Films with (110) faces: density of states near the Fermi level, work function and mean nearest-neighbour distance

PBEsol calculations in VASP gave the density of states near the Fermi level, work function and mean nearest-neighbour distance listed here for 9 films with (110) faces.

```
crystal,crystal structure,film,DOS within 0.2 eV of the Fermi level (states/eV per atom),work function (eV),mean nearest-neighbour distance (Å)
SrPd2BiP(110),I4mm,6.6 Å,0.4,3.63,2.561
NiAu2Sn3(110),–,"15 Å, Ni at the surface",0.5,4.25,2.752
W3Mo2(110),C2/m,8.4 Å,0.7,4.32,2.586
TiAl2Co2(110),I4mm,6.0 Å,1.0,4.59,2.407
NiSi2(110),fluorite,7.6 Å,0.3,4.67,2.311
NiCu(110),P4/nmm,5.3 Å,1.3,4.91,2.430
VIr(110),–,"8 Å, Ir at the surface",1.3,4.91,2.593
W(110),bcc,6.7 Å,0.9,4.92,2.676
Pt(110),fcc,12.5 Å,1.8,5.43,2.694
```

The work function is largest for Pt(110), at 5.43 eV, and smallest for SrPd2BiP(110), at 3.63 eV. The density of states near the Fermi level mostly rises with the work function: a larger work function tends to come with a higher density of states near the Fermi level. The trend fails for NiSi2(110) against NiAu2Sn3(110). With the larger work function (4.67 eV against 4.25 eV), NiSi2(110) has the lower density of states near the Fermi level (0.3 states/eV per atom against 0.5 states/eV per atom).